The table below holds the maximum atomic spin moment and maximum gap near the Fermi level of 10 point defects in crystals that contain sodium. All values were calculated with HSE06@PBE in GPAW. The calculations start from structures relaxed earlier with PBEsol.

\begin{tabular}{lrrrr}
\hline
crystal & crystal structure & defect & max. spin moment of an atom (μB) & max. gap near the Fermi level (eV) \\
\hline
NaAs3H2O9 & P-1 & As vacancy (site 1 of 3), cell of 29 atoms & 0.61 & 3.0 \\
NaCl & rock salt & Cl vacancy, cell of 31 atoms & 0.01 & 4.8 \\
Na3BiO4 & Cmmm & 25\% N, −0.8\% biaxial strain in the (001) plane & 0.28 & 1.5 \\
NaInF4 & R-3m & Cd-doped, cell of 24 atoms & 0.17 & 5.2 \\
Na2ZnBr4 & Pnma & Br vacancy (site 1 of 3), cell of 27 atoms & 0.29 & 2.7 \\
NaLi4F5 & I4/mmm & Zn-doped, cell of 50 atoms & 0.40 & 6.6 \\
NaRhO2 & R-3m & 25\% Mg, −3\% biaxial strain in the (0001) plane & 0.76 & 2.3 \\
Na2LiN3O6 & Imm2 & Na vacancy, cell of 23 atoms & 0.15 & 2.2 \\
NaI & rock salt & I interstitial, cell of 33 atoms & 0.22 & 2.3 \\
NaLiNb2O6 & R3 & 8.33\% F & 0.35 & 3.8 \\
\hline
\end{tabular}

Across these crystals, the maximum atomic spin moment gives no clear indication of the maximum gap near the Fermi level. A mean maximum atomic spin moment of 0.43 μB holds for the 5 crystals that contain oxygen, and one of 0.22 μB for the others.